Volume per atom and lattice parameter c for crystals of the WC type that contain nitrogen

We calculated the volume per atom and lattice parameter c of 9 crystals of the WC type that contain nitrogen. The method was PET-OMAD-S, and the program was UPET. The results are in the table.

```
crystal	volume per atom (Å³)	c (Å)
CrN	7.817	2.548
InN	13.065	2.923
BN	5.773	2.242
GaN	9.940	2.669
WN	10.106	2.881
TaN	10.634	2.869
ScN	11.434	2.801
ZrN	12.049	2.891
MoN	9.893	2.828
```

InN had the largest volume per atom in the table, 13.065 Å³. BN had the smallest, 5.773 Å³. We saw a tendency in the table. Where the volume per atom was larger, the lattice parameter c was mostly larger too.

An exception appeared with ScN. Its volume per atom of 11.434 Å³ exceeded the 10.106 Å³ of WN. Its lattice parameter c of 2.801 Å was nonetheless smaller than that of WN, which was 2.881 Å. In CrN 7.817 Å³, MoN 9.893 Å³, WN 10.106 Å³, one element moved down its group. The volume per atom rose without a break.